# Effective hole mass, density and minimum optical phonon frequency of crystals that contain calcium

Below are effective hole mass, density and minimum optical phonon frequency of 6 crystals that contain calcium. All values were calculated with PBEsol in GPAW 26.7.0.

```
crystal	structure	hole mass (mₑ)	density (g/cm³)	min. optical phonon at Γ (cm⁻¹)
SrCaH4	Pmc2_1	2.825	2.8	95.28
Ca3BiCl3	Pm-3m	0.320	3.5	40.13
CaCS3	R-3c	1.198	2.2	-72.84
CaSiAs2	I-42d	0.247	3.9	56.94
CaMg2Sb2	P-3m1	0.211	4.0	78.12
CaZnO2	P-4m2	3.192	4.4	185.00
```

Where the minimum optical phonon frequency is higher, the density is usually higher too. An exception: SrCaH4 has a higher minimum optical phonon frequency than CaSiAs2 (95.28 cm⁻¹ against 56.94 cm⁻¹), while its density is lower (2.8 g/cm³ against 3.9 g/cm³).

Imaginary phonon frequencies appear in the table with a minus sign. Their presence means the structure cannot be stable in this form.